The Debye temperature, longitudinal speed of sound and bulk modulus below were calculated for 12 crystals of space group Fm-3m with PBEsol, using VASP.

| crystal | elastic Debye temperature (K) | longitudinal speed of sound (km/s) | bulk modulus (GPa) |
|---|---|---|---|
| Cr3W | 484.73 | 6.4 | 288 |
| Ba2CaWO6 | 427.78 | 5.6 | 125 |
| AlRe3 | 340.58 | 5.2 | 321 |
| Ca6Sb2AsN | 336.41 | 5.1 | 49 |
| LiPd7 | 320.45 | 4.8 | 177 |
| TaNb3 | 259.96 | 4.8 | 190 |
| Cd6Mo | 258.58 | 4.0 | 87 |
| KW3 | 258.55 | 4.2 | 174 |
| Cs2LiGaCl6 | 213.47 | 3.4 | 25 |
| Rb2WCl6 | 155.71 | 2.5 | 15 |
| Tl2WCl6 | 139.29 | 2.4 | 21 |
| Cs2WCl6 | 132.94 | 2.2 | 12 |

The highest longitudinal speed of sound belongs to Cr3W (6.4 km/s), the lowest to Cs2WCl6 (2.2 km/s). By and large, the crystals with the higher Debye temperature are also those with the higher longitudinal speed of sound. Cd6Mo and KW3 break the pattern. The Debye temperature of Cd6Mo is higher (258.58 K against 258.55 K), but its longitudinal speed of sound is lower (4.0 km/s against 4.2 km/s).